Data set: band gap and volume per atom of crystals of space group P3m1

What follows is a table of band gap and volume per atom for 7 crystals of space group P3m1, computed with Quantum ESPRESSO at the LDA level.

```
crystal    band gap (eV)  volume per atom (Å³)
Al3InN4              1.5                11.375
HfSiC2               1.2                12.678
TiSi5C6              0.9                10.522
Mo2Te2SeS            0.3                20.784
Cd2TeS               0.0                28.334
In3P2N               0.0                21.137
Ga2InAs3             0.0                23.844
```

As a rule, though not without exceptions, the crystals whose volume per atom is larger are those whose band gap is smaller. An example that runs the other way is Al3InN4, whose volume per atom of 11.375 Å³ is larger than the 10.522 Å³ of TiSi5C6, while its band gap, 1.5 eV, is larger than the 0.9 eV found for TiSi5C6.